**Comparing density of states near the Fermi level and defect formation energy across point defects in crystals that contain tellurium**

All of the numbers in the following table come from calculations with r2SCAN+D3(BJ), run in GPAW. They give the density of states near the Fermi level and defect formation energy of 8 point defects in crystals that contain tellurium.

```
crystal	crystal structure	defect	DOS within 0.4 eV of the Fermi level (states/eV per atom)	defect formation energy (eV)
NbW3Te8	Pm	Te vacancy (site 8 of 8), cell of 23 atoms	0.35	2.1
ZrPtTeSe3	P3m1	Se vacancy (site 2 of 3), cell of 23 atoms	0.25	1.8
ZrTeSe	P3m1	H interstitial, cell of 28 atoms	0.15	0.7
HfTe2	CdI2 type	Te vacancy, cell of 26 atoms	0.39	1.7
HfTeSe	P3m1	Se-on-Te antisite, cell of 27 atoms	0.11	-0.8
NiTeSe	P3m1	H interstitial, cell of 28 atoms	0.44	0.8
NbMoTeSe3	P3m1	Mo vacancy, cell of 23 atoms	0.76	5.3
HfSiTe	P4/nmm	Te-on-Si antisite, cell of 24 atoms	0.21	0.8
```

There is a clear trend between the density of states near the Fermi level and the defect formation energy. On the whole, the crystals with a higher density of states near the Fermi level also show a higher defect formation energy. Not every pair follows the trend, however. The H interstitial in NiTeSe has a higher density of states near the Fermi level than the Se vacancy in ZrPtTeSe3, with 0.44 states/eV per atom compared with 0.25 states/eV per atom, but its defect formation energy of 0.8 eV is lower than the 1.8 eV of the Se vacancy in ZrPtTeSe3. All defects here are neutral, and their energies refer to atoms exchanged with the pure elements.